For 10 point defects in crystals that contain silicon we calculated the substitution energy, distance to the site's neighbours and change in volume per atom with PET-OMAD-S+D3(BJ) in UPET 0.3.1, and the table collects those values.

```
crystal,crystal structure,defect,substitution energy (eV),mean distance to neighbours (Å),change in volume (%)
Ru4Si3Ge,R3,"Ga-doped, cell of 32 atoms",0.1,2.691,-0.096
SiO2,C2/c,"Ge-doped, cell of 36 atoms",3.7,1.735,0.297
Si7Ge6C,R3,"Ga-doped, cell of 28 atoms",0.2,2.379,0.318
Si7Ge2C3,Cm,"In-doped, cell of 36 atoms",1.2,2.501,0.466
SiGe3O8,Pmmm,"Ga-doped, cell of 48 atoms",0.7,1.915,0.548
SiC,P6_3mc,"B-doped, cell of 32 atoms",2.1,1.916,1.320
MgSiAs2,I-42d,"Te-doped, cell of 32 atoms",0.3,2.690,1.602
GeSiC2,P-6m2,"As-doped, cell of 36 atoms",1.2,2.240,1.970
SiGe7,Pmn2_1,"Sb-doped, cell of 32 atoms",0.7,2.608,2.175
SiGeO4,P-42_1m,"Sn-doped, cell of 24 atoms",0.9,1.995,3.859
```

Among these crystals, Ga-doped Ru4Si3Ge has the largest distance to the site's neighbours, 2.691 Å, while Ge-doped SiO2 has the smallest, 1.735 Å. If you sort by distance to the site's neighbours, the substitution energy mostly goes down, so a larger distance to the site's neighbours tends to come with a lower substitution energy. Against the trend, In-doped Si7Ge2C3 has a larger distance to the site's neighbours than Ga-doped SiGe3O8, 2.501 Å against 1.915 Å, and a substitution energy that is higher, 1.2 eV against 0.7 eV. For the distance to the site's neighbours, the 3 crystals that contain oxygen give a mean of 1.882 Å, and all the others a mean of 2.432 Å.

All defects here carry no charge. Their energies assume that atoms are exchanged with the pure elements.